For 7 crystals of space group P-6m2, the table gives the formation energy, mean nearest-neighbour distance and density obtained from PET-MAD-S 1.6 calculations in UPET.

| crystal | formation energy (eV/atom) | mean nearest-neighbour distance (Å) | density (g/cm³) |
|---|---|---|---|
| Ga3InC3 | 0.57 | 2.03 | 6.01 |
| SrCu4CS | 0.40 | 2.09 | 5.38 |
| Cu3BiP | 0.24 | 2.30 | 7.32 |
| ZnAgSi | 0.28 | 2.57 | 6.79 |
| BaP | −1.20 | 2.82 | 4.23 |
| Y2TlP3 | −0.94 | 2.84 | 5.58 |
| K3BrCl2 | −2.17 | 3.18 | 2.26 |

In general, a higher formation energy goes with a smaller mean nearest-neighbour distance in this table. The tendency does not hold for ZnAgSi and Cu3BiP. Of the two, ZnAgSi has the higher formation energy (0.28 eV/atom against 0.24 eV/atom), while its mean nearest-neighbour distance is larger: 2.57 Å against 2.30 Å. At 0.57 eV/atom, the formation energy of Ga3InC3 is the highest in the set. That of K3BrCl2, −2.17 eV/atom, is the lowest.